This table covers 6 crystals of space group Pm that contain antimony. It gives their lattice parameter a, lattice parameter b and transverse speed of sound, calculated with r2SCAN. The program was the unnamed code. Unlike the other columns, the mean atomic mass follows from the formula.

| crystal | a (Å) | mean atomic mass (u) | b (Å) | transverse speed of sound (km/s) |
|---|---|---|---|---|
| BaNa4SrCd2Sb4 | 8.2783 | 86 | 4.85 | 1.81 |
| Al2In2SbAs3 | 6.0102 | 79 | 4.25 | 2.63 |
| Ga4Sb2AsP | 6.7900 | 79 | 4.12 | 2.82 |
| Al3In3SbAs2P3 | 5.7990 | 66 | 4.12 | 2.90 |
| Ga4SbAsP2 | 6.9466 | 67 | 4.02 | 3.11 |
| Al4SbAsP2 | 6.9764 | 46 | 4.03 | 3.65 |

The transverse speed of sound ranges from 1.81 km/s for BaNa4SrCd2Sb4 to 3.65 km/s for Al4SbAsP2. There is a negative tendency. Where the transverse speed of sound is higher, the lattice parameter b is mostly smaller. Compare Al4SbAsP2 and Ga4SbAsP2. The transverse speed of sound of Al4SbAsP2 is higher: 3.65 km/s against 3.11 km/s. But its lattice parameter b is larger: 4.03 Å against 4.02 Å.